Crystals of space group I4_1/amd: calculated mean nearest-neighbour distance, density of states near the Fermi level and band gap

Here are the mean nearest-neighbour distance, density of states near the Fermi level and band gap I calculated for 12 crystals of space group I4_1/amd, using r2SCAN as implemented in GPAW 26.7.0. The mean atomic mass in the table is not a result of the calculations but follows directly from the formula.

| crystal | mean atomic mass (u) | mean nearest-neighbour distance (Å) | DOS within 0.2 eV of the Fermi level (states/eV per atom) | band gap (eV) |
|---|---|---|---|---|
| Bi | 208.98 | 3.2660 | 0.528 | 0.0 |
| Pb | 207.20 | 3.2071 | 0.553 | 0.0 |
| Sb | 121.76 | 3.1228 | 0.500 | 0.0 |
| In | 114.82 | 3.0629 | 0.504 | 0.0 |
| Sn | 118.71 | 3.0348 | 0.444 | 0.0 |
| InAgSe2 | 95.16 | 2.7543 | 0.221 | 0.0 |
| Al | 26.98 | 2.7035 | 0.455 | 0.0 |
| Ge | 72.63 | 2.6547 | 0.367 | 0.0 |
| SrSi2 | 47.93 | 2.6148 | 0.289 | 0.0 |
| Si | 28.09 | 2.4838 | 0.332 | 0.0 |
| SbO2 | 51.25 | 2.1257 | 0.223 | 0.0 |
| NbO2 | 41.63 | 2.0016 | 0.235 | 0.0 |

Of all the crystals in the table, Bi has the largest mean nearest-neighbour distance, at 3.2660 Å, while NbO2 has the smallest, at 2.0016 Å. The mean atomic mass and the mean nearest-neighbour distance broadly go together here, so that a higher mean atomic mass usually comes with a larger mean nearest-neighbour distance. SbO2 and Al go against the trend. With a mean atomic mass of 51.25 u, SbO2 lies above Al at 26.98 u, while its mean nearest-neighbour distance is smaller, at 2.1257 Å against 2.7035 Å.